## Formation energy, volume per atom and density of states near the Fermi level of crystals that contain iridium

We calculated the formation energy, volume per atom and density of states near the Fermi level of 15 crystals that contain iridium with LDA, using VASP 6.6.1. The results are collected in the table. The mean atomic mass was not a result of the calculations. It follows from the formula.

| crystal | formation energy (eV/atom) | volume per atom (Å³) | DOS within 0.2 eV of the Fermi level (states/eV per atom) | mean atomic mass (u) |
|---|---|---|---|---|
| Al3Cu3Ir2 (P-6m2) | −0.33 | 14.1 | 0.396 | 82 |
| PdIrRu2Si2 (P-6m2) | −0.31 | 13.2 | 0.897 | 93 |
| Ti2CuIr (P2_1/m) | −0.37 | 14.0 | 0.894 | 88 |
| CoIr (R-3m) | 0.04 | 12.2 | 1.333 | 126 |
| PtIr (R-3m) | 0.08 | 14.4 | 1.304 | 194 |
| AlIr (R-3m) | −0.63 | 13.8 | 0.513 | 110 |
| NiPd2IrSi4 (Pm) | −0.66 | 13.6 | 0.227 | 72 |
| Pd3Ir (P-3m1) | 0.07 | 14.1 | 1.653 | 128 |
| ZrGaIr4 (F-43m) | −0.25 | 16.0 | 1.004 | 155 |
| ZrZnIr4 (F-43m) | −0.27 | 15.9 | 0.795 | 154 |
| RhIrWMo (Pmmm) | −0.27 | 14.3 | 0.491 | 144 |
| ZrAlIr4 (F-43m) | −0.37 | 16.0 | 0.762 | 148 |
| IrO2 (rutile) | −1.20 | 10.4 | 0.461 | 75 |
| IrMo2 (fluorite) | 0.62 | 17.5 | 0.976 | 128 |
| VIrO4 (Cmmm) | −1.95 | 10.0 | 0.506 | 51 |

Of the crystals in the table, IrMo2 had the largest volume per atom (17.5 Å³) and VIrO4 the smallest volume per atom (10.0 Å³). As a tendency, a higher mean atomic mass went with a larger volume per atom in this table. An exception to this was found in CoIr compared with Al3Cu3Ir2: 126 u against 82 u for the mean atomic mass, which is higher for CoIr, but 12.2 Å³ against 14.1 Å³ for the volume per atom, which is smaller for CoIr. CoIr and IrMo2 were close in mean atomic mass, at 126 u and 128 u, yet far apart in volume per atom, at 12.2 Å³ and 17.5 Å³. We split the table into the 3 crystals that contain zirconium and the rest. Their mean volumes per atom were 16.0 Å³ and 13.5 Å³.